For 7 films with (001) faces, the work function and density of states near the Fermi level were calculated with r2SCAN+D3(BJ) using GPAW 26.7.0, and the results are given below. The crystal structures had been relaxed with PBEsol before these calculations.

| crystal | crystal structure | film | work function (eV) | DOS within 0.2 eV of the Fermi level (states/eV per atom) |
|---|---|---|---|---|
| CaBi2(001) | Cmcm | 4.5 Å | 3.8 | 0.80 |
| GaIn2(001) | I4/mmm | 18.9 Å | 4.2 | 0.38 |
| AlCu(001) | – | 7 Å, Al at the surface | 4.5 | 0.46 |
| Li9Al4(001) | C2/m | 5.2 Å | 2.8 | 0.29 |
| Cu(001) | fcc | 3.6 Å | 4.7 | 0.32 |
| CuSn(001) | – | 7 Å, Sn at the surface | 3.8 | 0.28 |
| Al2Cu(001) | Immm | 8.3 Å | 4.2 | 0.26 |

The work function showed no clear dependence on density of states near the Fermi level across the table. Averaged over the 4 crystals that contain copper, the density of states near the Fermi level was 0.33 states/eV per atom. For the remaining crystals the mean was 0.49 states/eV per atom.